We ran PBEsol calculations in VASP for 9 crystals that contain nitrogen. The table shows the resulting Young's modulus and transverse speed of sound.

| crystal | structure | Young's modulus (GPa) | transverse speed of sound (km/s) |
|---|---|---|---|
| YSc2AlN4 | I4/mmm | 343.06 | 5.45 |
| YSc2GaN4 | I4/mmm | 303.79 | 4.76 |
| YSc2InN4 | I4/mmm | 301.72 | 4.57 |
| Sc2GaN3 | P-3m1 | 296.59 | 4.71 |
| Sc2SN | P4/mmm | 252.35 | 5.12 |
| YIn4N5 | I4/m | 251.88 | 3.55 |
| FeN | I4/mmm | 231.37 | 3.46 |
| Hf2TeN2 | P-3m1 | 198.29 | 2.69 |
| Ca6Sb2AsN | Fm-3m | 81.27 | 3.04 |

YSc2AlN4 has the highest Young's modulus, at 343.06 GPa. Ca6Sb2AsN has the lowest Young's modulus, at 81.27 GPa. Crystals with a higher Young's modulus mostly have a higher transverse speed of sound as well. Not all crystals follow this. YSc2InN4 has a higher Young's modulus than Sc2SN, 301.72 GPa against 252.35 GPa. Its transverse speed of sound, 4.57 km/s, is still lower than the 5.12 km/s of Sc2SN.